The table lists the lattice parameter b, lattice parameter c and volume per atom of 15 crystals of space group P2/c that contain oxygen, calculated with PET-MAD-S 1.6 in UPET.

\begin{tabular}{lrrr}
\hline
crystal & b (Å) & c (Å) & volume per atom (Å³) \\
\hline
GeSnO4 & 5.5204 & 4.99 & 10.4 \\
TaInO4 & 5.7839 & 5.16 & 12.0 \\
ZrSiO4 & 5.3500 & 5.33 & 11.2 \\
ZrTiO4 & 5.5200 & 5.72 & 12.9 \\
HfTiO4 & 5.5004 & 5.71 & 12.7 \\
MgWO4 & 5.6761 & 4.93 & 10.9 \\
TaAlO4 & 5.4572 & 4.88 & 10.1 \\
ZrHfO4 & 5.6655 & 6.00 & 14.2 \\
YTaO4 & 5.4477 & 5.30 & 12.3 \\
AlAgMo2O8 & 5.6872 & 4.84 & 11.4 \\
HfGeO4 & 5.4464 & 5.58 & 12.1 \\
ZnWO4 & 5.7047 & 4.92 & 10.9 \\
ScTaO4 & 5.6702 & 5.11 & 11.6 \\
LaTaO4 & 5.6923 & 5.47 & 13.7 \\
VInO4 & 5.6422 & 4.95 & 11.0 \\
\hline
\end{tabular}

The volume per atom and the lattice parameter c generally rise together across the table. AlAgMo2O8 and GeSnO4 run against this tendency: AlAgMo2O8 has the larger volume per atom (11.4 Å³ against 10.4 Å³), yet its lattice parameter c is smaller (4.84 Å against 4.99 Å).

At 6.00 Å, the lattice parameter c of ZrHfO4 is the largest in the set. That of AlAgMo2O8, 4.84 Å, is the smallest. In the series ScTaO4 5.11 Å, YTaO4 5.30 Å, LaTaO4 5.47 Å, one element is replaced by the next one down its group, and the lattice parameter c rises at each step.